# Table of maximum gap near the Fermi level and maximum atomic spin moment for point defects in crystals that contain oxygen

Here 9 point defects in crystals that contain oxygen are compared by their maximum gap near the Fermi level and maximum atomic spin moment, each value calculated with LDA as implemented in VASP. These values were computed on structures relaxed beforehand with r2SCAN.

```
crystal   crystal structure                        defect  max. gap near the Fermi level (eV)  max. spin moment of an atom (μB)
MgMnO3                  R-3    Sn-doped, cell of 40 atoms                                1.15                             3.010
Ga4CdO7                C2/c    Ni-doped, cell of 24 atoms                                0.48                             1.799
Cd2SnO4                Pbam  Sn vacancy, cell of 27 atoms                                0.47                             0.535
KTaO3      cubic perovskite  Ta vacancy, cell of 39 atoms                                1.61                             0.475
ZnSiO3                 Imm2     N-doped, cell of 50 atoms                                1.78                             0.450
MoO3                 P2_1/c     P-doped, cell of 32 atoms                                1.31                             0.429
Zn2GaNO2             Cmc2_1    Cd-doped, cell of 36 atoms                                0.66                             0.207
Mg3ZnO4                Cmmm  Zn vacancy, cell of 31 atoms                                3.64                             0.184
ZnAl2O4              spinel    Cd-doped, cell of 56 atoms                                3.36                             0.114
```

Of all entries, Sn-doped MgMnO3 shows the largest maximum atomic spin moment (3.010 μB), while Cd-doped ZnAl2O4 shows the smallest (0.114 μB). Maximum gap near the Fermi level and maximum atomic spin moment tend to move in opposite directions here, a larger maximum gap near the Fermi level mostly coming with a smaller maximum atomic spin moment. Compare the Ta vacancy in KTaO3 with Cd-doped Zn2GaNO2. With 1.61 eV against 0.66 eV, the Ta vacancy in KTaO3 has the larger maximum gap near the Fermi level, and still its maximum atomic spin moment is larger: 0.475 μB against 0.207 μB. Likewise, compare Sn-doped MgMnO3 with the Sn vacancy in Cd2SnO4. The maximum gap near the Fermi level of Sn-doped MgMnO3 is larger (1.15 eV versus 0.47 eV), and still its maximum atomic spin moment of 3.010 μB is larger than that of the Sn vacancy in Cd2SnO4, which is 0.535 μB. Averaged over the 4 crystals that contain zinc, the maximum atomic spin moment comes to 0.239 μB, compared with 1.250 μB for the rest.